## Worked example: substitution energy and change in volume per atom of point defects in crystals that contain germanium

We look at 17 point defects in crystals that contain germanium. The table gives their substitution energy and change in volume per atom. The values were calculated in MACE 0.3.16 with MACE-MPA-0+D3(BJ).

| crystal | crystal structure | defect | substitution energy (eV) | change in volume (%) |
|---|---|---|---|---|
| Mg3ZnGe2O8 | R-3m | Si-doped, cell of 28 atoms | −2.95 | −1.77 |
| GeO2 | P4_2/mnm | Al-doped, cell of 24 atoms | −2.45 | −1.15 |
| Si3Ge3N8 | Cc | O-doped, cell of 28 atoms | −1.70 | 0.69 |
| GeS2 | P4_2/nmc | Si-doped, cell of 24 atoms | −0.98 | −0.56 |
| MgGeP2 | Pna2_1 | Al-doped, cell of 32 atoms | −0.78 | 0.87 |
| SiGe | R-3m | As-doped, cell of 28 atoms | −0.01 | 0.01 |
| MgTiAu2Ge2 | R3m | Si-doped, cell of 24 atoms | −0.01 | −0.72 |
| GeSnS4 | P3m1 | Ga-doped, cell of 24 atoms | 0.10 | −2.04 |
| Si3Ge2SnN8 | Pm | Al-doped, cell of 42 atoms | 0.10 | 0.70 |
| GeC | P3m1 | B-doped, cell of 30 atoms | 0.15 | 0.11 |
| Mg2GeO4 | spinel | Sn-doped, cell of 56 atoms | 0.57 | 1.41 |
| Co8Si7Ge | R3 | Pt-doped, cell of 32 atoms | 0.71 | 2.01 |
| CdCu2GeSe4 | I-42m | Sb-doped, cell of 32 atoms | 1.26 | 1.10 |
| GeTe2O6 | P2_1/c | Cl-doped, cell of 36 atoms | 1.64 | 1.84 |
| CaGeN2 | I-42d | Sb-doped, cell of 32 atoms | 1.66 | 2.90 |
| HfGeO4 | I4_1/a | Sb-doped, cell of 24 atoms | 1.68 | 2.52 |
| Ge3N4 | Fd-3m | C-doped, cell of 28 atoms | 2.48 | 0.82 |

Sort the crystals by substitution energy. The change in volume per atom then mostly grows as well. So a higher substitution energy tends to mean a larger change in volume per atom. Compare Ga-doped GeSnS4 and O-doped Si3Ge3N8. The substitution energy is higher for Ga-doped GeSnS4, 0.10 eV against −1.70 eV. Still, the change in volume per atom of Ga-doped GeSnS4 is smaller, −2.04 % against 0.69 %. The substitution energy ranges from −2.95 eV for Si-doped Mg3ZnGe2O8 to 2.48 eV for C-doped Ge3N4. Each defect is neutral. Its energy assumes that atoms are exchanged with the pure elements.